We calculated the density and band gap of 10 crystals that contain hafnium with PBE, using VASP 6.6.1, and collected the results in the table below. The mean atomic mass is not a calculated result. It follows from the formula.

```
crystal             mean atomic mass (u)  density (g/cm³)  band gap (eV)
HfCu3Sb2 (P4mm)                   102.11             9.16          0.000
ZrHf (P-6m2)                      134.86             9.77          0.000
HfGe (P-3m1)                      125.56            10.18          0.000
Hf3TiC4 (P4/mmm)                   78.92            10.90          0.000
HfTi2MoSi4 (Pmm2)                  60.31             6.46          0.000
HfTi2Pb3O9 (P-3m1)                 69.32             8.71          2.127
HfTi2Pb3O9 (Pmm2)                  69.32             8.28          2.140
Zr2HfGeO8 (P2/m)                   46.80             6.38          2.195
Hf3SiO8 (P2/m)                     57.63             8.30          2.934
CaHfSnPbO6 (F-43m)                 64.05             7.68          3.228
```

The mean band gap is 2.525 eV among the 5 crystals that contain oxygen and 0.000 eV among the others. As a rule, a higher mean atomic mass comes with a smaller band gap here, with some exceptions. HfTi2Pb3O9 (P-3m1) and HfTi2MoSi4 run the other way. The mean atomic mass of HfTi2Pb3O9 (P-3m1), at 69.32 u, is higher than the 60.31 u of HfTi2MoSi4, yet the band gap of HfTi2Pb3O9 (P-3m1) is larger, at 2.127 eV against 0.000 eV.

PBE usually gives band gaps that are smaller than the measured ones.